The formation energy and Grüneisen parameter of crystals that contain tin

This table covers 16 crystals that contain tin. Their formation energy and Grüneisen parameter were obtained from calculations with PBEsol in VASP.

| crystal | structure | formation energy (eV/atom) | Grüneisen parameter at 300 K |
|---|---|---|---|
| ScCuSn | half-Heusler | −0.593 | 1.553 |
| W3SnO8 | Immm | −1.820 | 1.247 |
| LiNi2Sn | Heusler | −0.298 | 1.727 |
| Si3SnC4 | P-43m | 0.071 | 0.774 |
| SnSO | P2_13 | −0.889 | 1.225 |
| ZrPdSn | half-Heusler | −0.842 | 1.645 |
| InNiSn | half-Heusler | −0.230 | 1.960 |
| ZnAg2SnS4 | I-42m | −0.379 | 0.472 |
| MgZnSn | half-Heusler | −0.127 | 1.726 |
| HfSnSe | P4/nmm | −0.759 | 1.863 |
| SnPb2S3 | P-3m1 | −0.518 | 2.413 |
| KSnAs | P6_3mc | −0.392 | 1.108 |
| CuSn | NiAs type | −0.066 | 1.966 |
| LaSnPb2 | P4/mmm | −0.539 | 2.032 |
| SiSn | Imm2 | 0.147 | 0.489 |
| KSnSb | P6_3mc | −0.327 | 1.146 |

In these crystals, the formation energy and the Grüneisen parameter do not appear to be related in any clear way. SnPb2S3 shows the largest Grüneisen parameter in the table (2.413), while ZnAg2SnS4 shows the smallest Grüneisen parameter (0.472).